## Survey of crystals of space group P31m that contain arsenic: band gap, mean nearest-neighbour distance and formation energy

The table lists the band gap, mean nearest-neighbour distance and formation energy of 14 crystals of space group P31m that contain arsenic, all calculated with PBEsol in VASP.

```
crystal,band gap (eV),mean nearest-neighbour distance (Å),formation energy (eV/atom)
Al2GaIn3Sb3As3,0.0,2.6097,-0.109
Al3Ga3As2PN3,0.0,2.0516,-0.311
Sr3Zn6Sb3AsP2,0.0,2.6488,-0.535
TiOsAs,0.0,2.5249,-0.516
Al3Tl3Sb2AsP3,0.0,2.4877,-0.035
In6SbAs2P3,0.0,2.5887,-0.149
Al6Sb3As2P,0.3,2.4816,-0.238
Al2Ga3InAs6,0.4,2.4654,-0.320
Al3GaB2As6,0.5,2.2347,-0.133
Al5GaAs6,1.3,2.4555,-0.408
Al6SbAs5,1.3,2.4756,-0.365
K3As5O9,2.9,1.9136,-1.467
Rb3As5O9,3.0,1.9468,-1.472
Cs3As5O9,3.0,1.9745,-1.490
```

The mean nearest-neighbour distance ranges from 1.9136 Å for K3As5O9 to 2.6488 Å for Sr3Zn6Sb3AsP2. Crystals with a larger band gap mostly have a smaller mean nearest-neighbour distance. The tendency does not hold for Al6SbAs5 and Al3Ga3As2PN3. The band gap of Al6SbAs5 is larger (1.3 eV against 0.0 eV), but its mean nearest-neighbour distance is larger (2.4756 Å against 2.0516 Å).